## Calculated maximum shift of a host atom and outward shift of the neighbours for sodium vacancies

This table collects calculated maximum shift of a host atom and outward shift of the neighbours for 7 sodium vacancies. The calculations used SevenNet-l3i5 and were carried out in SevenNet.

```json
[
  {"crystal": "Na6BiP", "crystal structure": "P-6m2", "defect": "Na vacancy (11-fold site), cell of 23 atoms", "max. shift of a host atom (Å)": 0.43, "mean outward shift of neighbours (Å)": -0.097},
  {"crystal": "Na2Sb4O11", "crystal structure": "R-3c", "defect": "Na vacancy, cell of 33 atoms", "max. shift of a host atom (Å)": 0.09, "mean outward shift of neighbours (Å)": 0.067},
  {"crystal": "NaBr", "crystal structure": "rock salt", "defect": "Na vacancy, cell of 31 atoms", "max. shift of a host atom (Å)": 0.11, "mean outward shift of neighbours (Å)": 0.107},
  {"crystal": "Na6BrCl5", "crystal structure": "C2/m", "defect": "Na vacancy (next to 1 Br and 5 Cl), cell of 35 atoms", "max. shift of a host atom (Å)": 0.17, "mean outward shift of neighbours (Å)": 0.134},
  {"crystal": "Na2S", "crystal structure": "antifluorite", "defect": "Na vacancy, cell of 47 atoms", "max. shift of a host atom (Å)": 0.23, "mean outward shift of neighbours (Å)": 0.148},
  {"crystal": "Na7Al3O8", "crystal structure": "P-1", "defect": "Na vacancy (site 4 of 7), cell of 35 atoms", "max. shift of a host atom (Å)": 0.30, "mean outward shift of neighbours (Å)": 0.190},
  {"crystal": "KNaCl2", "crystal structure": "R-3m", "defect": "Na vacancy, cell of 27 atoms", "max. shift of a host atom (Å)": 0.27, "mean outward shift of neighbours (Å)": 0.250}
]
```

The largest and smallest values of maximum shift of a host atom are found for the Na vacancy in Na6BiP (0.43 Å) and the Na vacancy in Na2Sb4O11 (0.09 Å) respectively. The data give no clear connection between maximum shift of a host atom and outward shift of the neighbours.